The values of change in volume per atom, maximum atomic spin moment and distance to the site's neighbours shown here for 7 point defects in crystals that contain germanium come from r2SCAN calculations carried out in VASP 6.6.1.

| crystal | crystal structure | defect | change in volume (%) | max. spin moment of an atom (μB) | mean distance to neighbours (Å) |
|---|---|---|---|---|---|
| Fe3Ge | Cu3Au type | Ni-doped, cell of 32 atoms | −0.326 | 2.73 | 2.577 |
| SiGe2 | C2/m | 12.5% Mn | 0.896 | 3.67 | 2.443 |
| GeO2 | rutile | 6.25% P | 7.786 | 0.44 | 2.173 |
| SiGe5N8 | Pm | 10% In | 3.499 | 0.40 | 2.051 |
| SiGeN2O | Cm | Sb-doped, cell of 35 atoms | 2.155 | 0.23 | 2.043 |
| ZrHfGe2O8 | I-4 | 25% Ga | 0.931 | 0.12 | 1.859 |
| Si3Ge3N8 | P-6 | C-doped, cell of 28 atoms | 1.525 | 0.40 | 1.823 |

Crystals with a larger maximum atomic spin moment mostly show a larger distance to the site's neighbours as well, with some exceptions. Comparing C-doped Si3Ge3N8 and Sb-doped SiGeN2O shows an exception. The maximum atomic spin moment is larger for C-doped Si3Ge3N8 (0.40 μB) than for Sb-doped SiGeN2O (0.23 μB). The distance to the site's neighbours, however, is smaller for C-doped Si3Ge3N8 (1.823 Å) than for Sb-doped SiGeN2O (2.043 Å). The maximum atomic spin moment is largest for SiGe2 with 12.5% Mn and smallest for ZrHfGe2O8 with 25% Ga, at 3.67 μB and 0.12 μB respectively.